The following table reports the mean nearest-neighbour distance, surface energy, electron affinity and band gap of 9 films with (11-20) faces that contain selenium. All values were computed at the LDA level with GPAW.

```
crystal          crystal structure   film  mean nearest-neighbour distance (Å)  surface energy (J/m²)  electron affinity (eV)  band gap (eV)
LiBSe2(11-20)                 P3m1  5.3 Å                                2.064                    0.1                    4.22           1.00
Hg2TeSe(11-20)                P3m1  6.6 Å                                2.624                    0.2                    4.47           1.02
Cd2TeSe(11-20)                P3m1  8.8 Å                                2.601                    0.3                    4.24           1.49
MgSnSeS(11-20)                 R3m  3.9 Å                                2.480                    0.3                    3.22           2.20
Cd3Te2Se(11-20)               P3m1  6.7 Å                                2.644                    0.4                    4.11           1.39
TlBiTeSe(11-20)                R3m  8.7 Å                                2.832                    0.4                    4.05           0.73
MgZnSe2(11-20)                 R3m  8.1 Å                                2.403                    0.5                    3.88           2.23
Zn2SeS(11-20)                 P3m1  9.6 Å                                2.293                    0.5                    3.84           2.18
Pb3TeSeS(11-20)               P3m1  6.4 Å                                2.741                    0.6                    4.30           0.41
```

The band gap is largest for MgZnSe2(11-20) (2.23 eV) and smallest for Pb3TeSeS(11-20) (0.41 eV). For most of the crystals, a larger electron affinity goes together with a smaller band gap. An exception is Cd2TeSe(11-20): its electron affinity (4.24 eV) is larger than that of TlBiTeSe(11-20) (4.05 eV), yet its band gap (1.49 eV) is larger than that of TlBiTeSe(11-20) (0.73 eV). The 5 crystals that contain tellurium have a mean band gap of 1.01 eV, compared with 1.90 eV for the remainder.